Exercise: change in volume per atom, substitution energy and distance to the site's neighbours across arsenic-doped crystals

In this exercise we work with 17 arsenic-doped crystals, whose change in volume per atom, substitution energy and distance to the site's neighbours were computed at the r2SCAN+SOC level in the unnamed plane-wave code.

| crystal | crystal structure | defect | change in volume (%) | substitution energy (eV) | mean distance to neighbours (Å) |
|---|---|---|---|---|---|
| Cu2S | Cmcm | As-doped, cell of 24 atoms | 0.692 | 1.168 | 2.318 |
| BiVO4 | I4_1/a | As-doped, cell of 24 atoms | 1.791 | 0.818 | 2.527 |
| FeSi | CsCl type | As-doped, cell of 32 atoms | 1.577 | 2.529 | 2.392 |
| TaC | rock salt | As-doped, cell of 54 atoms | 0.117 | 5.139 | 2.193 |
| V3Ge | Pm-3n | As-doped, cell of 32 atoms | −0.226 | −0.623 | 2.639 |
| Ir | fcc | As-doped, cell of 36 atoms | 0.286 | 1.517 | 2.739 |
| BN | wurtzite | As-doped, cell of 72 atoms | 3.353 | 12.610 | 1.910 |
| HfN | rock salt | As-doped, cell of 54 atoms | 2.516 | 5.223 | 2.470 |
| TaAl3 | I4/mmm | As-doped, cell of 36 atoms | 0.184 | 1.429 | 2.838 |
| NbN | WC type | As-doped, cell of 36 atoms | 0.376 | 5.403 | 2.381 |
| Nb5Si3 | P6_3/mcm | As-doped, cell of 32 atoms | 0.280 | −0.049 | 2.828 |
| CuAg2PSe4 | I-4 | As-doped, cell of 40 atoms | 0.867 | 0.261 | 2.388 |
| Ti6SiGe2 | P-62m | As-doped, cell of 54 atoms | 0.073 | −0.724 | 2.591 |
| Pd | fcc | As-doped, cell of 27 atoms | 0.082 | −1.175 | 2.749 |
| PaSO | half-Heusler | As-doped, cell of 24 atoms | 2.278 | 2.043 | 2.747 |
| Nb3Si | Pm-3n | As-doped, cell of 32 atoms | 0.222 | −0.131 | 2.873 |
| Sc3InN2 | P6_3/mmc | As-doped, cell of 36 atoms | 3.726 | 3.237 | 2.511 |

The substitution energy ranges from −1.175 eV for As-doped Pd up to 12.610 eV for As-doped BN. If the rows are compared pairwise, the one with the larger change in volume per atom usually also has the higher substitution energy.

As-doped BiVO4 runs against this trend. Its change in volume per atom is larger than that of As-doped TaC (1.791 % against 0.117 %), yet its substitution energy is lower (0.818 eV against 5.139 eV). Among the crystals, 4 contain nitrogen. Their mean substitution energy is 6.618 eV, while that of the others is 0.939 eV. Defect energies are given for neutral defects, with atoms exchanged with the pure elements.